**Calculated maximum atomic spin moment and gap between filled and empty levels of point defects in crystals that contain selenium**

Listed here are 6 point defects in crystals that contain selenium together with their maximum atomic spin moment and gap between filled and empty levels, each value having been calculated at the r2SCAN level in GPAW. All calculations start from geometries that had been relaxed with PBE.

<table>
<tr><th>crystal</th><th>crystal structure</th><th>defect</th><th>max. spin moment of an atom (μB)</th><th>gap between filled and empty levels (eV)</th></tr>
<tr><td>ZrCrAgSe4</td><td>P2/m</td><td>Co-doped, cell of 28 atoms</td><td>2.91</td><td>0.4</td></tr>
<tr><td>Li2Se</td><td>Immm</td><td>F interstitial, +0.5% biaxial strain in the (110) plane, cell of 25 atoms</td><td>0.31</td><td>0.3</td></tr>
<tr><td>Al2SeS</td><td>–</td><td>Sb-doped, sheet, cell of 36 atoms</td><td>0.23</td><td>0.0</td></tr>
<tr><td>Ga2CdSe4</td><td>I-4</td><td>Bi-doped, cell of 35 atoms</td><td>0.21</td><td>0.1</td></tr>
<tr><td>GaInSe2</td><td>–</td><td>Zn-doped, sheet, cell of 36 atoms</td><td>0.10</td><td>0.2</td></tr>
<tr><td>In2CdSe4</td><td>P-42m</td><td>In vacancy, cell of 27 atoms</td><td>0.09</td><td>0.0</td></tr>
</table>

At the upper end of the range of maximum atomic spin moments stands Co-doped ZrCrAgSe4 with 2.91 μB, and at the lower end the In vacancy in In2CdSe4 with 0.09 μB. A larger maximum atomic spin moment is usually accompanied by a larger gap between filled and empty levels in this table. An exception is Sb-doped Al2SeS compared with Zn-doped GaInSe2. Its maximum atomic spin moment is larger: 0.23 μB versus 0.10 μB. Its gap between filled and empty levels is smaller: 0.0 eV versus 0.2 eV.